Band gap and effective hole mass of crystals that contain titanium

This table holds calculated band gap and effective hole mass for 7 crystals that contain titanium. The method was LDA+U, and the program was SIESTA. The structures used here had been relaxed with PBE. Unlike the other columns, mean atomic mass is taken from the formula, not calculated.

```
crystal           mean atomic mass (u)  band gap (eV)  hole mass (mₑ)
TiC2O6 (C222)                       19            2.8           1.997
CaHfTiPbO6 (I-4)                    57            2.9           1.429
HfTiSi2N4O2 (P1)                    37            2.5           1.373
PbTiO3 (P4mm)                       61            2.3           0.582
Y2HfTiO7 (Cm)                       47            4.4           1.520
Li2TiWO6 (R3)                       34            2.9           1.933
K2TiWO6 (R3m)                       41            2.1           1.474
```

A higher mean atomic mass tends to go with a smaller effective hole mass, with some exceptions. An exception is Y2HfTiO7. Its mean atomic mass, 47 u, is higher than that of HfTiSi2N4O2, 37 u, but its effective hole mass, 1.520 mₑ, is larger than the 1.373 mₑ of HfTiSi2N4O2. Effective hole mass ranges from 0.582 mₑ for PbTiO3 to 1.997 mₑ for TiC2O6.